We report maximum zone-centre phonon frequency without LO shift, longitudinal speed of sound and Young's modulus of 17 crystals that contain gallium, all computed with PET-MAD-S 1.6 using UPET.

| crystal | structure | max. phonon at Γ, no LO shift (cm⁻¹) | longitudinal speed of sound (km/s) | Young's modulus (GPa) |
|---|---|---|---|---|
| GaIn2Bi3 | Imm2 | 173.7 | 2.925 | 48.52 |
| GaIn6As5N2 | R3m | 529.5 | 4.307 | 77.41 |
| Al4GaSb5 | I-4 | 307.4 | 4.394 | 67.36 |
| GaInSbAs | Pmm2 | 225.6 | 3.999 | 71.09 |
| GaAg2BS4 | I-4 | 582.8 | 4.574 | 50.87 |
| Ga6SbPTe4 | C2/m | 201.4 | 3.850 | 76.37 |
| Ga7AsP6 | R3m | 382.8 | 5.693 | 119.20 |
| Ga4In2As5P | Pm | 342.5 | 4.566 | 89.73 |
| ScAlGa2N4 | Pm | 728.6 | 7.888 | 219.46 |
| Al2GaIn3Sb3As3 | Cm | 306.9 | 4.090 | 65.68 |
| GaIn2Sb2P | Cm | 332.4 | 4.024 | 69.42 |
| Ga2Pt | antifluorite | 159.9 | 3.386 | 26.41 |
| AlGa5N6 | Cm | 744.1 | 7.777 | 283.72 |
| YAl4GaN6 | Cm | 842.0 | 8.447 | 223.21 |
| VGaSb4S10 | Cm | 462.2 | 3.353 | 34.83 |
| GaIn3Te4 | Cmmm | 129.1 | 3.067 | 46.43 |
| Ga7Sb3P4 | Cm | 357.9 | 4.871 | 99.94 |

Longitudinal speed of sound and Young's modulus tend to increase together across the table. The trend does not hold for GaAg2BS4 and Ga6SbPTe4: with a higher longitudinal speed of sound (4.574 km/s against 3.850 km/s), GaAg2BS4 has a lower Young's modulus (50.87 GPa against 76.37 GPa).

The mean Young's modulus is 200.95 GPa for the 4 crystals that contain nitrogen and 66.60 GPa for all others. AlGa5N6 has the highest Young's modulus (283.72 GPa), Ga2Pt the lowest (26.41 GPa).